# Crystals that contain sulfur compared by minimum optical phonon frequency, minimum direct gap, maximum zone-centre phonon frequency without LO shift and elastic constant C33

With r2SCAN+rVV10 in the unnamed plane-wave code, we calculate the minimum optical phonon frequency, minimum direct gap, maximum zone-centre phonon frequency without LO shift and elastic constant C33 of 15 crystals that contain sulfur and list them below.

```
crystal           min. optical phonon at Γ (cm⁻¹)  minimum direct gap (eV)  max. phonon at Γ, no LO shift (cm⁻¹)  C33 (GPa)
Al4Se3S (P3m1)                                 21                      2.7                                471.49         34
SiSnS4 (P-4m2)                                 42                      1.9                                587.46         28
WS2 (P6_3/mmc)                                 25                      1.9                                442.48         49
ZrS2 (CdI2 type)                              164                      1.8                                328.43         37
WMoS4 (P-6m2)                                  28                      1.6                                472.02         49
TiSiS4 (P-4m2)                                 41                      1.6                                613.05         32
W3MoS8 (P-6m2)                                 18                      1.5                                472.60         49
GaInS2 (P6_3mc)                                22                      1.5                                329.75         37
MoTeS (R3m)                                   165                      1.5                                414.79         50
Zr2SeS3 (P3m1)                                 28                      1.4                                340.87         37
SiPbS4 (P-4m2)                                 30                      1.1                                570.00         28
In4Se3S (P3m1)                                 18                      0.9                                267.02         35
GaIn3Se3S (P3m1)                               19                      0.9                                283.53         33
CrMoS4 (P-6m2)                                 33                      0.7                                503.08         47
TiSnSeS3 (P3m1)                                27                      0.4                                370.40         33
```

If we take the 4 crystals that contain molybdenum, their elastic constant C33 averages 49 GPa. The rest average 35 GPa. We see no clear link between the elastic constant C33 and the maximum zone-centre phonon frequency without LO shift here.